Computed shear modulus, density of states near the Fermi level and elastic constant C44 of crystals that contain silicon

We calculated shear modulus, density of states near the Fermi level and elastic constant C44 for 14 crystals that contain silicon with PBEsol in GPAW 26.7.0, and the results are collected in the table below.

```
crystal,structure,shear modulus (GPa),DOS within 0.2 eV of the Fermi level (states/eV per atom),C44 (GPa)
CaLi4MgSi2,R3m,18.20,0.2,21.8
HfMo2SiC4,P3m1,51.34,0.2,44.3
SrSi2,CdI2 type,35.05,0.2,46.6
CaSiGe,R3m,44.62,0.2,43.6
NbWSi3Ge,P4mm,160.15,0.2,196.1
TaWSi2Ge2,P4/mmm,155.97,0.2,187.0
Si2Ge2SnC,P3m1,56.95,0.3,49.7
CoWSi2Ge2,P4/mmm,102.23,0.3,81.6
NbSi2,I4/mmm,141.07,0.3,191.2
VWSi2Ge2,P4/mmm,154.00,0.3,189.8
HfWSi,P3m1,37.02,0.5,89.0
TiTaSi2,R-3m,48.15,0.6,106.6
Ti3Ta3SiGe2,P-62m,92.37,0.8,116.2
ZnRu2Si,P4/mmm,110.16,0.9,132.6
```

In most cases a higher shear modulus goes along with a higher elastic constant C44. Compare HfMo2SiC4 with HfWSi: HfMo2SiC4 has the higher shear modulus, 51.34 GPa against 37.02 GPa, and still its elastic constant C44 is lower, 44.3 GPa against 89.0 GPa. A further case is CaSiGe. With 44.62 GPa, it has the higher shear modulus compared with 35.05 GPa for SrSi2, yet its elastic constant C44 of 43.6 GPa is lower than the 46.6 GPa found for SrSi2.